## Table of distance to the site's neighbours and change in volume per atom for point defects in crystals that contain phosphorus

This table gives the distance to the site's neighbours and change in volume per atom of 9 point defects in crystals that contain phosphorus. The values come from SevenNet-l3i5 calculations run in SevenNet.

```json
[
  {"crystal": "In8Sb3As2P3", "crystal structure": "Pm", "defect": "12.5% Pb", "mean distance to neighbours (Å)": 2.865, "change in volume (%)": 2.069},
  {"crystal": "Al2InAsP2", "crystal structure": "P3m1", "defect": "25% Cd", "mean distance to neighbours (Å)": 2.568, "change in volume (%)": -0.657},
  {"crystal": "BaCuP", "crystal structure": "P6_3/mmc", "defect": "S-doped, cell of 24 atoms", "mean distance to neighbours (Å)": 2.558, "change in volume (%)": 0.628},
  {"crystal": "MnNiP", "crystal structure": "P-62m", "defect": "11.1% Se", "mean distance to neighbours (Å)": 2.427, "change in volume (%)": 2.371},
  {"crystal": "Al4Ga3P7", "crystal structure": "R3m", "defect": "Zn-doped, cell of 42 atoms", "mean distance to neighbours (Å)": 2.390, "change in volume (%)": -0.297},
  {"crystal": "Ba2Cu2SbP", "crystal structure": "P-6m2", "defect": "Ge-doped, cell of 24 atoms", "mean distance to neighbours (Å)": 2.382, "change in volume (%)": -1.587},
  {"crystal": "MgSnP2", "crystal structure": "P3m1", "defect": "O-doped, cell of 36 atoms", "mean distance to neighbours (Å)": 2.374, "change in volume (%)": -2.348},
  {"crystal": "Sb2AsPO10", "crystal structure": "C2", "defect": "Bi-doped, cell of 28 atoms", "mean distance to neighbours (Å)": 2.130, "change in volume (%)": 2.682},
  {"crystal": "GaPO4", "crystal structure": "I-4", "defect": "Ge-doped, cell of 30 atoms", "mean distance to neighbours (Å)": 1.762, "change in volume (%)": 3.128}
]
```

The change in volume per atom ranges from −2.348 % for O-doped MgSnP2 to 3.128 % for Ge-doped GaPO4. In this table, the change in volume per atom does not follow the distance to the site's neighbours in any clear way. The distance to the site's neighbours is almost equal for MnNiP with 11.1% Se (2.427 Å) and Zn-doped Al4Ga3P7 (2.390 Å). The change in volume per atom is 2.371 % for MnNiP with 11.1% Se and −0.297 % for Zn-doped Al4Ga3P7.